## Band gap and mean nearest-neighbour distance in crystals that contain gallium from calculations

I calculated the band gap and mean nearest-neighbour distance of 20 crystals that contain gallium with SCAN. The program used was VASP. The results are collected in the table. Unlike the other values, the mean atomic mass is not a result of the calculations. It is taken from the formula.

| crystal | band gap (eV) | mean nearest-neighbour distance (Å) | mean atomic mass (u) |
|---|---|---|---|
| Al3GaIn2N6 (Cm) | 1.90 | 1.9368 | 38.7 |
| GaInSbAs (P3m1) | 0.00 | 2.5542 | 95.3 |
| Sc3GaN4 (R-3m) | 0.89 | 2.2061 | 32.6 |
| Ga2SbAs (R3m) | 0.00 | 2.5087 | 84.0 |
| Al3GaIn4N8 (Cm) | 1.14 | 1.9668 | 45.1 |
| Ga3Co (P4_2/mnm) | 0.00 | 2.3308 | 67.0 |
| AlGaO3 (R3m) | 3.76 | 1.8810 | 28.9 |
| ScGa3 (Cu3Au type) | 0.00 | 2.8778 | 63.5 |
| Ga3Ir (P4_2/mnm) | 0.17 | 2.4271 | 100.3 |
| GaInSbN (R3m) | 0.00 | 2.1857 | 80.1 |
| GaIn2Sb3 (I-4m2) | 0.00 | 2.7500 | 110.8 |
| Al3Ga2P5 (I-4m2) | 1.85 | 2.3624 | 37.5 |
| GaAlN2 (P4/mmm) | 1.62 | 2.0625 | 31.2 |
| Li2GaPb (P4/mmm) | 0.00 | 2.8863 | 72.7 |
| GaInAs2 (Aem2) | 0.18 | 2.4973 | 83.6 |
| AlGa2SbAs2 (P3m1) | 0.00 | 2.4851 | 73.0 |
| GaAu (P4/nmm) | 0.00 | 2.5341 | 133.3 |
| GaAl3N4 (Cm) | 4.09 | 1.8919 | 25.8 |
| AlGaRu2 (Heusler) | 0.00 | 2.5741 | 74.7 |
| Al3Ga2InP6 (Cm) | 1.82 | 2.3709 | 43.4 |

Crystals with a larger mean nearest-neighbour distance tend to have a smaller band gap. This is a general trend and not a strict rule. Comparing GaInAs2 and GaInSbN shows an exception. The mean nearest-neighbour distance is larger for GaInAs2 (2.4973 Å) than for GaInSbN (2.1857 Å). The band gap, however, is larger for GaInAs2 (0.18 eV) than for GaInSbN (0.00 eV). Li2GaPb has a mean nearest-neighbour distance of 2.8863 Å. This is the largest mean nearest-neighbour distance in the table. AlGaO3 has the smallest mean nearest-neighbour distance, at 1.8810 Å.